Point defects in crystals that contain boron: defect formation energy and maximum gap near the Fermi level

Quantum ESPRESSO 7.5 calculations with PBEsol gave the defect formation energy and maximum gap near the Fermi level of the 17 point defects in crystals that contain boron in the table.

| crystal | crystal structure | defect | defect formation energy (eV) | max. gap near the Fermi level (eV) |
|---|---|---|---|---|
| AlInBN3 | Cm | Al-on-In antisite (site 2 of 2), cell of 36 atoms | -3.0 | 1.00 |
| Al3B5N8 | Cm | B-on-Al antisite (site 2 of 3), cell of 32 atoms | -0.3 | 2.67 |
| Al2GaB3N6 | P31m | Ga-on-Al antisite, cell of 36 atoms | 1.9 | 3.83 |
| NaBH4 | P4_2/nmc | H vacancy, cell of 23 atoms | 2.0 | 2.67 |
| LiSiBO4 | I-4 | O interstitial, cell of 36 atoms | 2.2 | 4.13 |
| Al2In2BAs5 | Cm | In vacancy (site 2 of 2), cell of 29 atoms | 2.7 | 0.21 |
| CsBe2BO3F2 | R32 | Be interstitial, cell of 37 atoms | 3.3 | 3.06 |
| LiBO2 | I-42d | H interstitial, cell of 33 atoms | 3.7 | 2.55 |
| GaBN2 | P3m1 | N vacancy (next to 3 B and 1 Ga), cell of 35 atoms | 4.1 | 2.16 |
| Al3BN4 | P-42m | Al interstitial, +2.4% biaxial strain in the (001) plane, cell of 33 atoms | 4.3 | 1.53 |
| AlBN2 | P3m1 | B-on-N antisite (next to 1 Al and 3 B), cell of 36 atoms | 5.0 | 2.24 |
| BC2N | P222_1 | N vacancy, −0.8% biaxial strain in the (010) plane, cell of 63 atoms | 5.0 | 1.12 |
| LaBN2 | P-1 | B vacancy (site 1 of 3), cell of 23 atoms | 5.6 | 1.33 |
| BP | zinc blende | P vacancy, cell of 53 atoms | 5.6 | 0.70 |
| K3Ta2NbB2O12 | Amm2 | O vacancy (site 4 of 7), cell of 39 atoms | 5.7 | 2.50 |
| GaBO3 | R-3c | O vacancy, cell of 39 atoms | 6.0 | 3.07 |
| AlGaB4N6 | Pm | B vacancy (site 3 of 4), cell of 23 atoms | 7.3 | 1.78 |

The defect formation energy ranges from -3.0 eV for the Al-on-In antisite in AlInBN3 to 7.3 eV for the B vacancy in AlGaB4N6. No consistent trend links maximum gap near the Fermi level and defect formation energy in these data. Reference for defect energies: neutral defects, atoms exchanged with the pure elements.